## Values of electron affinity and surface energy for films with (110) faces

For 18 films with (110) faces, the electron affinity and surface energy were computed with LDA using SIESTA 5.4.2, and the results are given in the table.

```
crystal       crystal structure    film  electron affinity (eV)  surface energy (J/m²)
LiTeH(110)               Pmc2_1  11.2 Å                     3.1                   0.23
CuBr(110)           zinc blende   4.0 Å                     2.8                   0.31
Pb2SeS(110)              P4/mmm  11.9 Å                     3.6                   0.39
CdSe(110)           zinc blende   8.6 Å                     4.5                   0.46
ZnTe(110)           zinc blende  13.1 Å                     3.5                   0.48
InCuTe2(110)              I-42d   6.5 Å                     4.7                   0.48
InSb(110)           zinc blende  11.4 Å                     4.0                   0.55
NaH(110)              rock salt  10.2 Å                     1.3                   0.59
InAs(110)           zinc blende  10.9 Å                     4.3                   0.66
MgGeAs2(110)              I-42d   8.4 Å                     4.4                   0.76
CaH2(110)              fluorite   5.7 Å                     1.9                   0.78
GaAs(110)           zinc blende  10.0 Å                     4.3                   0.82
CaTe(110)             rock salt   6.7 Å                     2.9                   0.89
SrSe(110)             rock salt  15.4 Å                     2.1                   0.97
ScAlN2(110)              P4/mmm  10.7 Å                     2.6                   1.39
InN(110)            zinc blende   8.8 Å                     4.9                   1.65
HfSiO4(110)            I4_1/amd   7.0 Å                     3.8                   1.79
InAlN2(110)               I-42d   8.2 Å                     4.3                   2.22
```

No clear relation between the electron affinity and the surface energy is apparent in this table. Averaged over the 3 crystals that contain hydrogen, the electron affinity is 2.1 eV. The remaining crystals give a mean of 3.8 eV.